## Table: minimum direct gap, electron affinity and ionisation energy for films that contain oxygen

For 10 films that contain oxygen I calculated the minimum direct gap, electron affinity and ionisation energy with LDA, using Quantum ESPRESSO, and the following table sets out the results. The geometries used here come from an earlier relaxation with PBE, which is a different method.

```json
[
  {"crystal": "BaCO3(11-20)", "crystal structure": "R3m", "film": "8.1 Å", "minimum direct gap (eV)": 3.949, "electron affinity (eV)": 1.519, "ionisation energy (eV)": 5.36},
  {"crystal": "Cs2O(11-20)", "crystal structure": "R-3m", "film": "10.7 Å", "minimum direct gap (eV)": 0.534, "electron affinity (eV)": 1.925, "ionisation energy (eV)": 2.43},
  {"crystal": "Ba2SO(11-20)", "crystal structure": "P3m1", "film": "4.6 Å", "minimum direct gap (eV)": 2.137, "electron affinity (eV)": 1.945, "ionisation energy (eV)": 4.04},
  {"crystal": "MgBeO2(11-20)", "crystal structure": "P3m1", "film": "6.1 Å", "minimum direct gap (eV)": 3.513, "electron affinity (eV)": 2.449, "ionisation energy (eV)": 5.96},
  {"crystal": "MgO(110)", "crystal structure": "rock salt", "film": "7.5 Å", "minimum direct gap (eV)": 1.873, "electron affinity (eV)": 3.108, "ionisation energy (eV)": 4.98},
  {"crystal": "CO2(001)", "crystal structure": "P4_12_12", "film": "4.2 Å", "minimum direct gap (eV)": 5.222, "electron affinity (eV)": 4.192, "ionisation energy (eV)": 9.29},
  {"crystal": "Ga2O3(0001)", "crystal structure": "R-3c", "film": "6.8 Å", "minimum direct gap (eV)": 2.874, "electron affinity (eV)": 4.642, "ionisation energy (eV)": 7.43},
  {"crystal": "SiO2(110)", "crystal structure": "I-4", "film": "12.5 Å", "minimum direct gap (eV)": 3.638, "electron affinity (eV)": 4.772, "ionisation energy (eV)": 8.38},
  {"crystal": "GeO2(0001)", "crystal structure": "P3_221", "film": "9.6 Å", "minimum direct gap (eV)": 3.406, "electron affinity (eV)": 5.249, "ionisation energy (eV)": 8.58},
  {"crystal": "Ga2SiGeO7(010)", "crystal structure": "Cm", "film": "8.1 Å", "minimum direct gap (eV)": 1.947, "electron affinity (eV)": 5.918, "ionisation energy (eV)": 7.72}
]
```

At one end of the range in electron affinity stands Ga2SiGeO7(010) with 5.918 eV, at the other BaCO3(11-20) with 1.519 eV. As a rough rule, the larger the electron affinity, the higher the ionisation energy, with some exceptions.

Not every pair fits. For Ga2SiGeO7(010) and CO2(001) the electron affinity is 5.918 eV and 4.192 eV, the ionisation energy 7.72 eV and 9.29 eV, so Ga2SiGeO7(010) has the lower ionisation energy in spite of its larger electron affinity. Ba2SO(11-20) and BaCO3(11-20) break the tendency too. I get a larger electron affinity for Ba2SO(11-20) (1.945 eV, compared with 1.519 eV for BaCO3(11-20)), but the ionisation energy of Ba2SO(11-20) is lower, at 4.04 eV compared with 5.36 eV.